### Table of calculated maximum atomic spin moments: crystals of space group R-3

For 9 crystals of space group R-3, the maximum atomic spin moments were calculated with PBE using GPAW 26.7.0, and the results are given in the table. The crystal structures had previously been relaxed with PBEsol. No calculation is required for the mean atomic mass, which is determined by the formula.

```
crystal,max. spin moment of an atom (μB),mean atomic mass (u)
NiMo6Se8,0.243,84.41
FeCo3S8,0.726,40.76
CuSnF6,0.757,37.03
Li2NbOsO6,1.272,39.30
TiNiO3,1.536,30.91
TiFeO3,3.499,30.34
La2MnFeO6,3.540,48.46
Fe2S3O12,3.975,23.52
TiMnO3,4.215,30.16
```

Crystals with a higher mean atomic mass tend to have a smaller maximum atomic spin moment. Counter to the trend, La2MnFeO6 shows a maximum atomic spin moment of 3.540 μB, which is larger than the 0.757 μB found for CuSnF6, even though La2MnFeO6 has the higher mean atomic mass (48.46 u against 37.03 u). A mean maximum atomic spin moment of 3.006 μB is obtained for the 6 crystals that contain oxygen, and one of 0.575 μB for the rest.